This table covers 11 crystals of space group P6_3/mmc. For each one it gives the elastic constant C13 and volume per atom. We calculated these with PBE, using VASP.

```
crystal   C13 (GPa)  volume per atom (Å³)
AlInSe3          33                 25.05
NaNbSe2          32                 20.76
Sn               16                 36.73
Cs3ClO            3                 38.82
Li3As             3                 16.06
InCuO2           93                 14.28
K3As              4                 38.66
NbMoN2          181                 10.47
Mg2In2O5         74                 13.39
Li3P              4                 14.59
ScInSe3          26                 27.45
```

The elastic constant C13 and the volume per atom tend to move in opposite directions. A crystal with a higher elastic constant C13 usually has a smaller volume per atom. The trend does not hold for Sn and Li3As. Sn has an elastic constant C13 of 16 GPa and Li3As one of 3 GPa. Still, the volume per atom of Sn is larger: 36.73 Å³ against 16.06 Å³.